The table lists density, formation energy, mean nearest-neighbour distance and minimum direct gap for 10 crystals that contain oxygen. All values were calculated with rVV10 in the unnamed code.

| crystal | structure | density (g/cm³) | formation energy (eV/atom) | mean nearest-neighbour distance (Å) | minimum direct gap (eV) |
|---|---|---|---|---|---|
| H6C8O | P2_1 | 1.38 | −0.166 | 1.181 | 2.76 |
| Ge4TeSeSO | Pm | 4.72 | −0.419 | 2.374 | 0.49 |
| Sn4TeSeSO | Pm | 5.38 | −0.597 | 2.573 | 0.79 |
| ZnCdPb2O4 | I4mm | 7.53 | −1.075 | 2.219 | 0.19 |
| CdSn3O4 | P4mm | 5.94 | −1.263 | 2.250 | 1.26 |
| Na2TeO3 | Pma2 | 3.81 | −1.555 | 2.049 | 3.03 |
| HfCdGe2O5 | P3m1 | 6.31 | −1.694 | 2.122 | 0.27 |
| NbBr2O | C2 | 4.80 | −1.849 | 2.257 | 0.92 |
| WMoO6 | Amm2 | 6.07 | −2.167 | 1.818 | 0.96 |
| MgO | Pm-3n | 2.26 | −2.757 | 1.988 | 2.57 |

- Sorting by density brings out an inverse trend. A higher density generally means a smaller minimum direct gap.
- Against the trend, CdSn3O4 has a higher density than Ge4TeSeSO, 5.94 g/cm³ against 4.72 g/cm³, and a minimum direct gap that is larger, 1.26 eV against 0.49 eV.
- 3.03 eV for Na2TeO3 is the largest minimum direct gap listed. The smallest is 0.19 eV, for ZnCdPb2O4.